# Calculated density, volume per atom and formation energy of crystals that contain gold

For 18 crystals that contain gold, the density, volume per atom and formation energy given below were obtained from PBEsol calculations performed with the unnamed code. Only the mean atomic mass is taken directly from the formula rather than from the calculations.

```
crystal         structure  mean atomic mass (u)  density (g/cm³)  volume per atom (Å³)  formation energy (eV/atom)
AlAu2              I4/mcm                 140.3           13.242                17.594                      -0.258
AuPt7               Fm-3m                 195.3           21.262                15.255                       0.030
La2AuPt3Si2Sn2         C2                 135.4           10.741                20.927                      -0.801
Gd2GaAu2Sb          P-6m2                 150.0           11.128                22.381                      -0.806
In3Cu2Au2Sn          P3m1                 123.0           10.205                20.019                      -0.130
Au7Sn               Fm-3m                 187.2           17.597                17.664                      -0.024
CuAgAu4Sn6             R3                 139.3           10.590                21.843                      -0.149
ScAlAu             P6_3mc                  89.6            8.300                17.933                      -0.774
AlGa2Au3O6           C2/m                  71.1           10.133                11.653                      -1.455
YTlAgAuO4           P-6m2                  82.8            8.483                16.202                      -1.369
AgAu2Pd2Pt           Amm2                 151.6           15.987                15.749                      -0.027
Al3AuAs2Se2         P-4m2                  73.2            5.195                23.400                      -0.418
AuSn2Sb2             C2/c                 135.6            8.969                25.102                      -0.057
Au3Sb                Pmmn                 178.2           15.583                18.985                       0.043
VAu7                Fm-3m                 178.7           17.658                16.806                       0.064
ZnAu2SiSe4            I-4                 100.4            7.159                23.289                      -0.222
AuPtSn6Bi2             C2                 152.2            9.994                25.293                      -0.178
InAu6Sb              Pmm2                 177.3           16.006                18.393                      -0.052
```

The mean atomic mass tends to be higher where the formation energy is higher, although the trend is not strict. An exception is In3Cu2Au2Sn: its formation energy (-0.130 eV/atom) is higher than that of Gd2GaAu2Sb (-0.806 eV/atom), yet its mean atomic mass (123.0 u) is lower than that of Gd2GaAu2Sb (150.0 u). Another departure concerns AuSn2Sb2, whose formation energy of -0.057 eV/atom exceeds the -0.178 eV/atom of AuPtSn6Bi2, while its mean atomic mass of 135.6 u is lower than the 152.2 u obtained for AuPtSn6Bi2.